### Crystals that contain germanium: density and volume per atom

For 6 crystals that contain germanium, the density and volume per atom were calculated with PET-OMat-S. The calculations were run in UPET, and the results are collected in the table. No calculation is needed for the mean atomic mass, which is given by the formula.

```json
[
  {"crystal": "Pt2Ge (P6_3/mmc)", "density (g/cm³)": 16.0, "volume per atom (Å³)": 16.01, "mean atomic mass (u)": 154},
  {"crystal": "SiGe2Sn (C2/m)", "density (g/cm³)": 4.7, "volume per atom (Å³)": 25.72, "mean atomic mass (u)": 73},
  {"crystal": "Si2GeSn (Fmm2)", "density (g/cm³)": 3.9, "volume per atom (Å³)": 26.09, "mean atomic mass (u)": 62},
  {"crystal": "GeO2 (P6_422)", "density (g/cm³)": 3.4, "volume per atom (Å³)": 16.79, "mean atomic mass (u)": 35},
  {"crystal": "Ca5Ge3H (I4/mcm)", "density (g/cm³)": 3.2, "volume per atom (Å³)": 24.37, "mean atomic mass (u)": 47},
  {"crystal": "Si7Ge (Cm)", "density (g/cm³)": 2.7, "volume per atom (Å³)": 20.77, "mean atomic mass (u)": 34}
]
```

Of all crystals in the table, Pt2Ge has the smallest volume per atom (16.01 Å³) and Si2GeSn the largest (26.09 Å³). When the volume per atom and the density are compared across the table, no consistent relation is found. The density of a crystal equals its mean atomic mass over its volume per atom. If the mass is given in u and the volume in Å³, a factor of 1.6605 converts the result to g/cm³.